# Crystals of space group R-3m and their calculated density and volume per atom

Calculations with PBEsol in VASP give the density and volume per atom for the 15 crystals of space group R-3m in the table below. Unlike the other columns, the mean atomic mass needs no calculation of this kind, since the formula alone fixes it.

| crystal | mean atomic mass (u) | density (g/cm³) | volume per atom (Å³) |
|---|---|---|---|
| Mg | 24.3 | 1.791 | 22.531 |
| MgTi4O8 | 26.4 | 3.961 | 11.086 |
| K2ZnS2O6 | 27.6 | 3.384 | 13.549 |
| TiMoN2 | 43.0 | 7.462 | 9.559 |
| InOF | 49.9 | 6.992 | 11.860 |
| ZrNbN2 | 53.0 | 7.932 | 11.103 |
| Ba3Mn2S8 | 59.9 | 4.128 | 24.084 |
| CoPdMo2Si2 | 68.9 | 7.402 | 15.457 |
| Cu5Ru | 69.8 | 9.100 | 12.737 |
| CrTlS2 | 80.1 | 6.347 | 20.962 |
| Ge2Sn2Se3S | 81.5 | 5.848 | 23.129 |
| In2GeTe4 | 116.1 | 6.852 | 28.135 |
| AlNiW4 | 136.8 | 13.567 | 16.748 |
| RuW | 142.5 | 16.182 | 14.618 |
| GdMg2Pt9 | 163.5 | 15.664 | 17.330 |

Of all the crystals in the table, RuW has the highest density, 16.182 g/cm³, and Mg the lowest, 1.791 g/cm³. On the whole, the mean atomic mass is higher where the density is higher, although this is a tendency and not a strict rule. TiMoN2 and Ge2Sn2Se3S go against the tendency. Although the density of TiMoN2 is higher (7.462 g/cm³ versus 5.848 g/cm³), its mean atomic mass is lower than that of Ge2Sn2Se3S (43.0 u versus 81.5 u). One might expect Ge2Sn2Se3S to be denser than TiMoN2, since its atoms are heavier. Each atom, however, occupies more room (23.129 Å³ compared with 9.559 Å³), and this is why Ge2Sn2Se3S ends up less dense. The same kind of exception appears with ZrNbN2 and CrTlS2. Here ZrNbN2 is the one with the higher density, 7.932 g/cm³ as opposed to 6.347 g/cm³, yet the mean atomic mass of ZrNbN2, 53.0 u, is lower than the 80.1 u found for CrTlS2. Although the atoms of CrTlS2 are heavier, it is the less dense of the two. The reason is that they take up more room: 20.962 Å³ per atom against 11.103 Å³ for ZrNbN2. Splitting the table in two, we find a mean density of 4.927 g/cm³ for the 4 crystals that contain sulfur and of 8.810 g/cm³ for the rest.